Computed band gaps for crystals of three elements

For 9 crystals of three elements, the band gaps were calculated with PBEsol+U using VASP, and the results are collected below. Lattice parameters and atomic positions were fixed at the values from a PBE relaxation. The listed mean atomic mass derives from composition alone, not from the calculations.

| crystal | structure | band gap (eV) | mean atomic mass (u) |
|---|---|---|---|
| KLiF2 | P4/mmm | 5.544 | 21 |
| TiSi3O8 | C2/m | 2.162 | 22 |
| MgCoF4 | Cmmm | 3.612 | 27 |
| CoNiF4 | Cmmm | 3.148 | 32 |
| LiInF2 | P4/mmm | 0.685 | 40 |
| Sr2RuO4 | I4/mmm | 0.000 | 49 |
| InI3O9 | P6_3 | 2.962 | 49 |
| GaCuSe2 | I-42d | 0.514 | 73 |
| ZnHgSe2 | P6_3mc | 0.000 | 106 |

The mean band gap is 3.247 eV among the 4 crystals that contain fluorine and 1.128 eV among the rest. The mean atomic mass is usually lower where the band gap is larger. Compared with TiSi3O8, CoNiF4 has a larger band gap (3.148 eV versus 2.162 eV) and yet a higher mean atomic mass (32 u versus 22 u).